Here we look at 14 crystals that contain indium. For each one the table gives volume per atom, maximum zone-centre phonon frequency without LO shift and minimum optical phonon frequency, calculated with PET-MAD-S 1.6 using UPET.

| crystal | volume per atom (Å³) | max. phonon at Γ, no LO shift (cm⁻¹) | min. optical phonon at Γ (cm⁻¹) |
|---|---|---|---|
| La2In3Sn2Pb (Pmmm) | 27.16 | 128 | 40 |
| In2TeSe (R-3m) | 27.75 | 128 | 41 |
| GaIn3Te4 (Cmmm) | 29.14 | 129 | 34 |
| NaInTe2 (I4/mcm) | 31.37 | 189 | 48 |
| In2AgBiSe2 (I-4m2) | 31.26 | 192 | 27 |
| CsInTeSe (Pmm2) | 43.05 | 203 | 25 |
| InCu2Au (P-3m1) | 16.15 | 212 | 66 |
| GaIn5P6 (Cm) | 24.74 | 346 | 57 |
| Sc5InN6 (P4/mmm) | 11.50 | 630 | 109 |
| ScInN2 (P-3m1) | 11.91 | 632 | 79 |
| Al2InSbN4 (Pm) | 13.39 | 751 | 99 |
| Al3GaIn2N6 (Cm) | 12.14 | 751 | 99 |
| InBSF4 (F-43m) | 12.63 | 1048 | -75 |
| InSi2PO8 (I-4m2) | 9.64 | 1140 | -383 |

- On the whole, a larger volume per atom goes with a lower maximum zone-centre phonon frequency without LO shift in this table. A few crystals may not follow this.
- CsInTeSe and La2In3Sn2Pb go against this tendency. CsInTeSe has the larger volume per atom of the two (43.05 Å³ and 27.16 Å³), but its maximum zone-centre phonon frequency without LO shift of 203 cm⁻¹ is higher than that of La2In3Sn2Pb, which is 128 cm⁻¹.
- The 4 crystals that contain tellurium have a mean maximum zone-centre phonon frequency without LO shift of 162 cm⁻¹. For the rest, the mean is 583 cm⁻¹.

The table lists imaginary frequencies as negative numbers. Where such a number appears, the structure is not stable in its present form. Not every crystal in this list is known to be makeable. Calculations like these do not settle that question, and some of the crystals exist only on paper.